Results for crystals that contain tin: shear modulus, transverse speed of sound and band gap

Calculated shear modulus, transverse speed of sound and band gap for 9 crystals that contain tin are given in the table. The calculations used r2SCAN as implemented in VASP.

| crystal | structure | shear modulus (GPa) | transverse speed of sound (km/s) | band gap (eV) |
|---|---|---|---|---|
| Sn2SbCl | P-6m2 | 13 | 1.539 | 0.0 |
| SnO | rock salt | 25 | 1.904 | 0.0 |
| Sc2Au2GeSn | P-4m2 | 49 | 2.359 | 0.3 |
| MgSnAs2 | I-42d | 25 | 2.394 | 1.0 |
| Sn2SeS3 | R-3m | 28 | 2.458 | 1.1 |
| Si4GeSn3 | P-43m | 46 | 3.242 | 0.2 |
| Mg4GeSn | P4/mmm | 41 | 3.499 | 0.2 |
| HfSiGeSnO8 | Pmmm | 118 | 4.134 | 2.1 |
| GeSnO4 | P-42_1m | 119 | 4.251 | 1.8 |

There is a general tendency for the transverse speed of sound to be higher in crystals whose shear modulus is higher, with some departures. Compare Sc2Au2GeSn with Sn2SeS3. The shear modulus is 49 GPa for Sc2Au2GeSn and 28 GPa for Sn2SeS3, so it is higher for Sc2Au2GeSn, yet the transverse speed of sound of Sc2Au2GeSn, 2.359 km/s, is lower than the 2.458 km/s of Sn2SeS3. The highest transverse speed of sound in the table belongs to GeSnO4 (4.251 km/s), and the lowest to Sn2SbCl (1.539 km/s).